Crystals of space group R-3m, density of states near the Fermi level and density

The table lists density of states near the Fermi level and density for 12 crystals of space group R-3m, all calculated with LDA in VASP 6.6.1.

| crystal | DOS within 0.2 eV of the Fermi level (states/eV per atom) | density (g/cm³) |
|---|---|---|
| MnNi | 1.610 | 9.42 |
| FeW3 | 0.890 | 17.50 |
| GaAlSb2 | 0.530 | 6.20 |
| CuBi | 0.441 | 11.01 |
| Ga2SbP | 0.419 | 6.30 |
| Mg2ZnCu3 | 0.376 | 6.12 |
| Ta4NbC5 | 0.341 | 13.43 |
| La2GaAg4Sn | 0.276 | 8.82 |
| SrAu4P2 | 0.226 | 11.83 |
| CoPtO2 | 0.205 | 12.03 |
| MgHfAs2 | 0.197 | 7.48 |
| SnC | 0.134 | 6.75 |

The highest density of states near the Fermi level in the table is that of MnNi (1.610 states/eV per atom), the lowest that of SnC (0.134 states/eV per atom). No clear trend links the density to the density of states near the Fermi level here.